In the following table, 7 crystals that contain oxygen are compared by their mean nearest-neighbour distance and minimum direct gap, as calculated with PBE0+SOC in the unnamed plane-wave code.

| crystal | mean nearest-neighbour distance (Å) | minimum direct gap (eV) |
|---|---|---|
| ScAuO2 (P6_3/mmc) | 2.055 | 3.4 |
| TiZn2GeO6 (R3) | 1.892 | 5.6 |
| LuAuO2 (P6_3/mmc) | 2.074 | 3.9 |
| ZrTiZn2O6 (R3) | 1.956 | 5.8 |
| TiZn2PbO6 (R3) | 1.960 | 4.3 |
| TiZn2SnO6 (R3) | 1.951 | 5.5 |
| HfTiZn2O6 (R3) | 1.956 | 5.8 |

A larger minimum direct gap tends to go with a smaller mean nearest-neighbour distance, although the relation is not strict. Compared with TiZn2GeO6, ZrTiZn2O6 has a larger minimum direct gap (5.8 eV versus 5.6 eV) but a larger mean nearest-neighbour distance (1.956 Å versus 1.892 Å), contrary to the general pattern. Along TiZn2GeO6 1.892 Å, TiZn2SnO6 1.951 Å, TiZn2PbO6 1.960 Å, where a single element is exchanged for the one below it in the periodic table, every step brings an increase in mean nearest-neighbour distance.